Calculated mean nearest-neighbour distance and work function of single layers

For 9 single layers, the mean nearest-neighbour distance and work function were calculated in GPAW at the PBE+D3(BJ) level and are listed below.

```
crystal    mean nearest-neighbour distance (Å)  work function (eV)
SnTe2                                    2.948                 5.0
WMoTe4                                   2.735                 4.4
ZrCl                                     2.625                 3.8
ZrTiSe4                                  2.592                 5.3
Ta2SiS2                                  2.505                 5.1
ReMoSe2S2                                2.431                 4.3
TaMoS4                                   2.427                 5.9
Si                                       2.247                 4.6
C                                        1.424                 4.2
```

In this set, knowing the work function of a crystal says little about its mean nearest-neighbour distance. Mean work function: 5.1 eV for the 3 crystals that contain sulfur, 4.5 eV for all others.